Calculated band gaps of crystals of two elements

Calculated with B3LYP in VASP, the band gaps of 11 crystals of two elements are collected in the table below. Prior to the calculations, each structure was relaxed with PBE. Mean atomic mass in the table comes from the chemical formula, not from the calculations.

```json
[
  {"crystal": "TaTe4", "structure": "P4/mcc", "mean atomic mass (u)": 138, "band gap (eV)": 0.00},
  {"crystal": "NbTe4", "structure": "P4/mcc", "mean atomic mass (u)": 121, "band gap (eV)": 0.00},
  {"crystal": "NaI", "structure": "CsCl type", "mean atomic mass (u)": 75, "band gap (eV)": 3.65},
  {"crystal": "MnSe", "structure": "NiAs type", "mean atomic mass (u)": 67, "band gap (eV)": 2.08},
  {"crystal": "K2Se", "structure": "antifluorite", "mean atomic mass (u)": 52, "band gap (eV)": 3.36},
  {"crystal": "Cu2O", "structure": "Pn-3m", "mean atomic mass (u)": 48, "band gap (eV)": 2.40},
  {"crystal": "Si5Ge3", "structure": "P-43m", "mean atomic mass (u)": 45, "band gap (eV)": 1.74},
  {"crystal": "Na2Se", "structure": "antifluorite", "mean atomic mass (u)": 42, "band gap (eV)": 3.38},
  {"crystal": "ZrO2", "structure": "P4_2/nmc", "mean atomic mass (u)": 41, "band gap (eV)": 5.99},
  {"crystal": "TiO2", "structure": "I4_1/amd", "mean atomic mass (u)": 27, "band gap (eV)": 3.85},
  {"crystal": "TiO2", "structure": "Pbcn", "mean atomic mass (u)": 27, "band gap (eV)": 4.30}
]
```

Averaged over the 4 crystals that contain oxygen, the band gap is 4.13 eV, against 2.03 eV for the rest. Crystals with a larger band gap mostly have a lower mean atomic mass, though not in every case. One exception: NaI has the larger band gap (3.65 eV against 1.74 eV for Si5Ge3), yet its mean atomic mass (75 u) is higher than that of Si5Ge3 (45 u).